Table of ionisation energy and effective electron mass for single layers

Listed in this table are 13 single layers, together with their ionisation energy and effective electron mass. All values were calculated with PBEsol using CP2K.

```json
[
  {"crystal": "BiSbTe3", "ionisation energy (eV)": 5.21, "electron mass (mₑ)": 0.090},
  {"crystal": "HgI2", "ionisation energy (eV)": 6.10, "electron mass (mₑ)": 0.465},
  {"crystal": "GaTe", "ionisation energy (eV)": 5.30, "electron mass (mₑ)": 0.266},
  {"crystal": "InCuP2Se6", "ionisation energy (eV)": 5.07, "electron mass (mₑ)": 0.160},
  {"crystal": "MgAl2H8", "ionisation energy (eV)": 7.74, "electron mass (mₑ)": 0.396},
  {"crystal": "WMoS4", "ionisation energy (eV)": 5.85, "electron mass (mₑ)": 0.401},
  {"crystal": "MoTeSe", "ionisation energy (eV)": 5.01, "electron mass (mₑ)": 0.602},
  {"crystal": "Cu2WS4", "ionisation energy (eV)": 5.58, "electron mass (mₑ)": 1.256},
  {"crystal": "GaSe", "ionisation energy (eV)": 5.90, "electron mass (mₑ)": 0.146},
  {"crystal": "BiSbS3", "ionisation energy (eV)": 5.93, "electron mass (mₑ)": 0.157},
  {"crystal": "HgBr2", "ionisation energy (eV)": 6.95, "electron mass (mₑ)": 0.575},
  {"crystal": "PtSe2", "ionisation energy (eV)": 5.64, "electron mass (mₑ)": 0.282},
  {"crystal": "NbIBrO", "ionisation energy (eV)": 5.48, "electron mass (mₑ)": 0.601}
]
```

Of the crystals in the table, Cu2WS4 has the largest effective electron mass, at 1.256 mₑ, and BiSbTe3 the smallest, at 0.090 mₑ. Comparison of the ionisation energy with the effective electron mass reveals no consistent tendency in either direction. With respect to ionisation energy, Cu2WS4 and NbIBrO are almost alike, at 5.58 eV and 5.48 eV. With respect to effective electron mass, they are not: 1.256 mₑ against 0.601 mₑ.